Calculated elastic constant C33, elastic constant C44 and elastic constant C13 of crystals that contain aluminium

This memo reports the elastic constant C33, elastic constant C44 and elastic constant C13 of 14 crystals that contain aluminium. All values were calculated with MACE-MPA-0 using MACE.

| crystal | structure | C33 (GPa) | C44 (GPa) | C13 (GPa) |
|---|---|---|---|---|
| Sc2Al3InN6 | P3m1 | 241 | 5 | 105 |
| LaScAl2O6 | P4/mmm | 352 | 98 | 124 |
| Al3In2N5 | R-3m | 485 | 121 | 100 |
| Al2Ga3InN6 | P-4m2 | 232 | 124 | 128 |
| Al4Ga | I4/mmm | 101 | 18 | 63 |
| AlGaIn2O6 | P-6m2 | 269 | 100 | 115 |
| NbAlCoRh | P4mm | 325 | 92 | 164 |
| Al6CoPt | P-6m2 | 284 | 33 | 60 |
| AlCu2Ag | P4mm | 130 | 66 | 102 |
| Al2Ga2InSb5 | R3m | 92 | 20 | 27 |
| Ti2MnAl2FeNi2 | P-4m2 | 223 | 100 | 109 |
| GaAlP2 | P-4m2 | 124 | 57 | 69 |
| Al2Ru | P4/mmm | 299 | 81 | 79 |
| Al2GaIn4Sb7 | R3m | 84 | 17 | 25 |

- At 164 GPa, the elastic constant C13 of NbAlCoRh is the highest in this set. That of Al2GaIn4Sb7, at 25 GPa, is the lowest.
- A tendency is apparent: where the elastic constant C13 is higher, the elastic constant C44 is usually higher as well.
- This does not hold for Sc2Al3InN6 and Al6CoPt. The elastic constant C13 is 105 GPa for Sc2Al3InN6 and 60 GPa for Al6CoPt, whereas the elastic constant C44 is 5 GPa for Sc2Al3InN6 and 33 GPa for Al6CoPt, so that the elastic constant C44 of Sc2Al3InN6 is lower.